## Crystals of space group F222 that contain germanium: lattice parameter a, formation energy and lattice parameter b

The table below lists 8 crystals of space group F222 that contain germanium with their lattice parameter a, formation energy and lattice parameter b, all of them calculated with r2SCAN in VASP 6.6.1.

```
crystal     a (Å)  formation energy (eV/atom)  b (Å)
VSiGe       4.639                       -0.23   8.23
VMoSi2Ge2   4.673                       -0.19   8.44
TiMoSi2Ge2  4.793                       -0.32   8.51
TaSiGe      4.864                       -0.26   8.67
TiNbGe4     5.026                       -0.35   8.70
HfSiGe      5.112                       -0.44   8.75
TaNbGe4     4.977                       -0.22   8.83
ZrSiGe      5.184                       -0.52   8.83
```

The lattice parameter b and the lattice parameter a go the same way on the whole, in that the larger the one, the larger the other, as a rule rather than without fail. Compare TaNbGe4 with HfSiGe. The lattice parameter b is larger for TaNbGe4 (8.83 Å against 8.75 Å), but the lattice parameter a of TaNbGe4 is smaller (4.977 Å against 5.112 Å).